Point defects in crystals that contain selenium: change in volume per atom, distance to the site's neighbours and maximum gap near the Fermi level

The table lists 13 point defects in crystals that contain selenium with their change in volume per atom, distance to the site's neighbours and maximum gap near the Fermi level. I calculated all values with HSE06 in VASP.

| crystal | crystal structure | defect | change in volume (%) | mean distance to neighbours (Å) | max. gap near the Fermi level (eV) |
|---|---|---|---|---|---|
| SrCuSeF | P4/nmm | 25% Na | -0.3 | 2.3207 | 2.3 |
| CdSe | wurtzite | 25% Be | -10.6 | 2.4097 | 1.8 |
| BeSe | zinc blende | 6.25% I | 1.9 | 2.5256 | 3.1 |
| Ga2CuAgTe2Se2 | C2 | 10% Zn | -0.6 | 2.5476 | 1.1 |
| ZnSe | zinc blende | Cd-doped, cell of 54 atoms | 0.9 | 2.6129 | 2.4 |
| InAgSe2 | I-42d | Hg-doped, cell of 40 atoms | -0.2 | 2.6587 | 0.9 |
| AlCdAsSe | R3m | Hg-doped, cell of 28 atoms | 1.8 | 2.6645 | 1.5 |
| Ag2HgSiTe2Se2 | C2 | Li-doped, cell of 32 atoms | -1.2 | 2.6885 | 0.9 |
| Mo3Se4 | R-3 | I-doped, cell of 28 atoms | 1.9 | 2.7634 | 1.6 |
| MgSe | wurtzite | Bi-doped, cell of 72 atoms | 1.0 | 2.8340 | 1.4 |
| ScZrAgSe4 | Imma | Te-doped, cell of 56 atoms | 0.7 | 2.8398 | 1.0 |
| PbSe | rock salt | 6.25% Na | -1.0 | 3.0651 | 0.7 |
| Bi2SeO2 | I4/mmm | 20% Te | 2.1 | 3.5781 | 1.0 |

Bi2SeO2 with 20% Te has the largest distance to the site's neighbours here (3.5781 Å), while SrCuSeF with 25% Na has the smallest (2.3207 Å). The maximum gap near the Fermi level and the distance to the site's neighbours tend to move in opposite directions in this table. Bi-doped MgSe and Hg-doped InAgSe2 do not fit the tendency. With 1.4 eV against 0.9 eV, Bi-doped MgSe has the larger maximum gap near the Fermi level, while its distance to the site's neighbours of 2.8340 Å is larger than the 2.6587 Å of Hg-doped InAgSe2. A second exception: I-doped Mo3Se4 has the larger maximum gap near the Fermi level (1.6 eV against 1.1 eV for Ga2CuAgTe2Se2 with 10% Zn), yet its distance to the site's neighbours is larger (2.7634 Å against 2.5476 Å).